Tin-doped crystals that contain carbon: distance to the site's neighbours, gap between filled and empty levels and change in volume per atom

The table lists 6 tin-doped crystals that contain carbon with their distance to the site's neighbours, gap between filled and empty levels and change in volume per atom. All values were calculated with PBEsol in the unnamed plane-wave code.

\begin{tabular}{lrrrrr}
\hline
crystal & crystal structure & defect & mean distance to neighbours (Å) & gap between filled and empty levels (eV) & change in volume (\%) \\
\hline
InBiC3N6 & R3c & Sn-doped, cell of 44 atoms & 2.32 & 0.1 & -2.061 \\
VGaC2 & Cm & Sn-doped, cell of 40 atoms & 2.14 & 0.0 & 1.275 \\
Al6C3N2 & R-3m & Sn-doped, cell of 44 atoms & 2.12 & 0.0 & 1.439 \\
Hf2CN4 & P-3m1 & Sn-doped, cell of 28 atoms & 2.09 & 1.6 & 0.800 \\
SiC & R3m & Sn-doped, cell of 40 atoms & 2.07 & 1.7 & 2.373 \\
Si2CN4 & Aea2 & Sn-doped, cell of 28 atoms & 1.88 & 1.9 & -2.972 \\
\hline
\end{tabular}

In most cases, a crystal with a larger distance to the site's neighbours has a smaller gap between filled and empty levels. This is a tendency, not a law. Sn-doped Al6C3N2 and Sn-doped InBiC3N6 are a counterexample. With 2.32 Å against 2.12 Å, Sn-doped InBiC3N6 has the larger distance to the site's neighbours. But its gap between filled and empty levels is larger: 0.1 eV, against 0.0 eV for Sn-doped Al6C3N2.